**Volume per atom, bulk modulus and minimum direct gap for a set of crystals of two elements**

Calculations with r2SCAN+rVV10 in VASP provided the volume per atom, bulk modulus and minimum direct gap of 11 crystals of two elements, which are summarized in the table below.

```
crystal          volume per atom (Å³)  bulk modulus (GPa)  minimum direct gap (eV)
Tl2Te5 (I4/m)                    35.1                  21                    0.272
Si3Ge (P-4m2)                    20.6                  94                    0.809
RuAs2 (Pnnm)                     16.8                 168                    0.946
RuP2 (Pnnm)                      14.5                 206                    1.132
GaP (P-6m2)                      23.2                  44                    1.708
CeO2 (fluorite)                  13.3                 197                    2.282
TlI (rock salt)                  42.3                  18                    2.283
TlI (Cmcm)                       38.5                  18                    2.415
RbH (rock salt)                  26.4                  13                    3.238
CdF2 (fluorite)                  13.0                 118                    4.185
BN (P-6m2)                        8.8                 149                    5.098
```

Among these crystals, RuP2 has the highest bulk modulus (206 GPa), while RbH has the lowest (13 GPa). There is a general tendency for the bulk modulus to be lower in crystals whose volume per atom is larger.

Not every pair follows the rule. For RuP2 the volume per atom is 14.5 Å³ and for BN it is 8.8 Å³, yet the bulk modulus of RuP2 (206 GPa) is higher than that of BN (149 GPa). A further exception appears for RuAs2 and CdF2. Here RuAs2 has a larger volume per atom, 16.8 Å³ compared with 13.0 Å³, but a bulk modulus that is higher, 168 GPa compared with 118 GPa. Crystals that contain thallium, of which there are 3, show a mean bulk modulus of 19 GPa, while the other crystals average 124 GPa.